Density of states near the Fermi level and volume per atom for crystals of space group P3m1

The density of states near the Fermi level and volume per atom of 18 crystals of space group P3m1 were calculated with PBE+D3(BJ) in VASP and are listed below.

```
crystal     DOS within 0.2 eV of the Fermi level (states/eV per atom)  volume per atom (Å³)
LiGaSb2Se5                                                       0.21                22.778
InPN2                                                            0.22                13.854
ZrSnTe4                                                          0.41                30.276
Pd2Te2SeS                                                        0.42                20.605
ReMoTe3S                                                         0.53                21.641
VPtSe2S2                                                         0.48                19.174
InAgNF                                                           0.48                18.085
Ga2PN                                                            0.22                14.691
Ge2Se3S                                                          0.22                21.549
NbSnTe2Se2                                                       0.76                25.517
ReWTe2S2                                                         0.44                20.149
InAuAsCl                                                         0.45                29.159
HfW2S6                                                           0.12                18.403
Nb2TeS3                                                          0.96                20.157
HfNbPtSe6                                                        0.34                21.976
NbBi2SbCl2                                                       0.56                24.313
SiPbAs2                                                          0.13                28.328
Ti2VTe3Se3                                                       0.49                22.617
```

No clear link between density of states near the Fermi level and volume per atom is visible here. Average volume per atom of the 3 crystals that contain nitrogen: 15.543 Å³. Of the others: 23.109 Å³.